# Table of density of states near the Fermi level, maximum atomic spin moment and degree of spin polarisation near the Fermi level for crystals that contain manganese

This section reports density of states near the Fermi level, maximum atomic spin moment and degree of spin polarisation near the Fermi level of 9 crystals that contain manganese, computed with WC in GPAW 26.7.0. The input structures were relaxed with PBEsol prior to this work. Mean atomic masses in the table are derived from the formulae, not from the calculations.

| crystal | structure | DOS within 0.2 eV of the Fermi level (states/eV per atom) | mean atomic mass (u) | max. spin moment of an atom (μB) | degree of spin polarisation (%) |
|---|---|---|---|---|---|
| Mn4FeNiB4 | C2/m | 0.918 | 37.75 | 1.60 | 11.7 |
| BaMn2Sb2 | I4/mmm | 0.885 | 98.15 | 3.28 | 39.1 |
| MnFeAs | P-62m | 0.567 | 61.90 | 2.86 | 65.8 |
| CaMnPb | P4/nmm | 0.827 | 100.74 | 3.50 | 32.3 |
| MnGa2Pt4Re | R-3m | 0.796 | 145.11 | 3.51 | 6.1 |
| VMnBiAs | P3m1 | 0.629 | 97.45 | 2.79 | 4.0 |
| Mn3In2Re3C2 | P-4m2 | 0.793 | 97.71 | 2.19 | 13.8 |
| VMnSi2 | P2_1 | 0.805 | 40.51 | 0.62 | 2.3 |
| MnAl2Cu | P4/mmm | 0.451 | 43.11 | 1.96 | 18.5 |

The mean atomic mass and the maximum atomic spin moment broadly rise together: a higher mean atomic mass usually comes with a larger maximum atomic spin moment. A counterexample is Mn3In2Re3C2 against MnFeAs: its mean atomic mass is higher (97.71 u against 61.90 u), but its maximum atomic spin moment of 2.19 μB is smaller than the 2.86 μB of MnFeAs. The largest maximum atomic spin moment in the table belongs to MnGa2Pt4Re (3.51 μB), the smallest to VMnSi2 (0.62 μB).